Calculated substitution energy, distance to the site's neighbours and change in volume per atom of point defects in crystals that contain phosphorus

Using UPET, the substitution energy, distance to the site's neighbours and change in volume per atom of 7 point defects in crystals that contain phosphorus were calculated with PET-OMAD-S+D3(BJ). The results are set out in the table below.

```
crystal        crystal structure                      defect  substitution energy (eV)  mean distance to neighbours (Å)  change in volume (%)
Al4InAs2P3                  Imm2  Ge-doped, cell of 30 atoms                     1.144                           2.3522                  -0.1
GaIn3AsP3                     Cm  Zn-doped, cell of 32 atoms                     0.347                           2.3562                  -1.6
Al3Ga2InAs3P3                 Cm  Si-doped, cell of 36 atoms                     1.611                           2.4048                   0.7
AlP                  zinc blende   S-doped, cell of 54 atoms                    -1.134                           2.4108                  -0.2
In5As4P                      R3m  Ge-doped, cell of 30 atoms                     0.570                           2.4597                  -1.0
TaP                       I4_1md   S-doped, cell of 36 atoms                    -0.294                           2.4852                  -0.2
Mg3AsP                      Pmm2  Sb-doped, cell of 30 atoms                     2.959                           2.7543                   2.1
```

On the whole, the change in volume per atom is larger where the substitution energy is higher, though the tendency is not without exceptions. An exception is Zn-doped GaIn3AsP3: its substitution energy is higher than that of S-doped AlP (0.347 eV against -1.134 eV), yet its change in volume per atom is smaller (-1.6 % against -0.2 %). The substitution energy ranges from -1.134 eV for S-doped AlP to 2.959 eV for Sb-doped Mg3AsP. Each defect is taken to be neutral, and its energy is calculated for atoms exchanged with the pure elements.